Each row of the table below is one of 6 crystals of space group P3m1. The columns give the Young's modulus and elastic constant C11, which we calculated with PBE+D3(BJ) in VASP 6.6.1.

| crystal | Young's modulus (GPa) | C11 (GPa) |
|---|---|---|
| CdPbI4 | 18.9 | 31.10 |
| TiSnSe4 | 48.3 | 107.01 |
| HfPI | 59.7 | 100.79 |
| PtSnS4 | 67.0 | 157.64 |
| Hf2SeS3 | 68.2 | 140.33 |
| PtSeS | 115.3 | 210.44 |

The Young's modulus and the elastic constant C11 tended to move together. Crystals whose Young's modulus was higher mostly had an elastic constant C11 that was higher. The trend did not hold for every pair. HfPI had the higher Young's modulus (59.7 GPa against 48.3 GPa), yet its elastic constant C11 (100.79 GPa) was lower than that of TiSnSe4 (107.01 GPa). It was also useful to average by group. For the 3 crystals that contain sulfur, the mean elastic constant C11 came to 169.47 GPa, compared with 79.63 GPa for the remaining crystals.